Summary of mean nearest-neighbour distance, formation energy, Fermi velocity and density of states near the Fermi level across crystals of three elements

Entries: 7 crystals of three elements. Columns: mean nearest-neighbour distance, formation energy, Fermi velocity and density of states near the Fermi level, as calculated with LDA in VASP.

| crystal | mean nearest-neighbour distance (Å) | formation energy (eV/atom) | mean Fermi velocity (×10⁵ m/s) | DOS within 0.2 eV of the Fermi level (states/eV per atom) |
|---|---|---|---|---|
| Co2AuSn (P4/mmm) | 2.636 | 0.055 | 1.943 | 0.914 |
| GaCuO2 (P3m1) | 1.881 | −1.314 | 1.242 | 0.401 |
| ZnCuO2 (P3m1) | 1.918 | −1.161 | 2.277 | 0.627 |
| Ni2PdSn (Heusler) | 2.580 | −0.279 | 6.023 | 0.553 |
| CuSnSb2 (R3m) | 2.582 | 0.134 | 6.577 | 0.359 |
| LiGa2Au (Heusler) | 2.696 | −0.352 | 10.556 | 0.256 |
| SiGe2Sn (P2) | 2.609 | 0.217 | 10.465 | 0.401 |

- In most cases a higher density of states near the Fermi level comes with a lower Fermi velocity.
- Not every pair follows this. For ZnCuO2 the density of states near the Fermi level is 0.627 states/eV per atom, for GaCuO2 it is 0.401 states/eV per atom, yet the Fermi velocity of ZnCuO2, at 2.277 ×10⁵ m/s, is higher than the 1.242 ×10⁵ m/s of GaCuO2.
- The density of states near the Fermi level is highest for Co2AuSn and lowest for LiGa2Au, at 0.914 states/eV per atom and 0.256 states/eV per atom.